**Mean nearest-neighbour distance and density of crystals of space group C2/m**

This table holds mean nearest-neighbour distance and density for 14 crystals of space group C2/m. The values come from TPSS calculations run in VASP. Unlike the other columns, the mean atomic mass comes from the formula and was not calculated. Calculations like these leave open whether every crystal can be made, and a few of them exist only on paper.

<table>
<tr><th>crystal</th><th>mean atomic mass (u)</th><th>mean nearest-neighbour distance (Å)</th><th>density (g/cm³)</th></tr>
<tr><td>Ta2O5</td><td>63.13</td><td>1.89</td><td>5.623</td></tr>
<tr><td>AlCo2CuO4</td><td>34.05</td><td>1.88</td><td>5.585</td></tr>
<tr><td>Pb6SeS5</td><td>123.54</td><td>2.98</td><td>7.573</td></tr>
<tr><td>TiO</td><td>31.93</td><td>2.04</td><td>4.943</td></tr>
<tr><td>InAu7O4</td><td>129.80</td><td>2.09</td><td>11.569</td></tr>
<tr><td>Y4Hf2TiSnO14</td><td>50.14</td><td>2.09</td><td>6.537</td></tr>
<tr><td>W5Mo3N8</td><td>82.44</td><td>2.18</td><td>13.564</td></tr>
<tr><td>Y2Si2O7</td><td>31.45</td><td>1.75</td><td>3.951</td></tr>
<tr><td>AlGaO3</td><td>28.94</td><td>1.81</td><td>4.705</td></tr>
<tr><td>TiRuSb2O6</td><td>48.85</td><td>2.01</td><td>6.350</td></tr>
<tr><td>Cu5AuSn6</td><td>102.25</td><td>2.63</td><td>8.736</td></tr>
<tr><td>GaInO3</td><td>46.51</td><td>1.99</td><td>6.527</td></tr>
<tr><td>YSc6N7</td><td>32.62</td><td>2.24</td><td>4.534</td></tr>
<tr><td>InSb</td><td>118.29</td><td>3.21</td><td>7.281</td></tr>
</table>

For the mean nearest-neighbour distance, the two ends of the table are Y2Si2O7 at 1.75 Å and InSb at 3.21 Å. In most pairs, the crystal with the higher mean atomic mass also has the larger mean nearest-neighbour distance. An exception appears with Ta2O5 (mean atomic mass 63.13 u, mean nearest-neighbour distance 1.89 Å) and YSc6N7 (mean atomic mass 32.62 u, mean nearest-neighbour distance 2.24 Å): the crystal with the higher mean atomic mass, Ta2O5, has the smaller mean nearest-neighbour distance. The same happens for InAu7O4 and Cu5AuSn6. Although InAu7O4 has the higher mean atomic mass of the two (129.80 u for InAu7O4, 102.25 u for Cu5AuSn6), its mean nearest-neighbour distance is smaller, with 2.09 Å against 2.63 Å for Cu5AuSn6.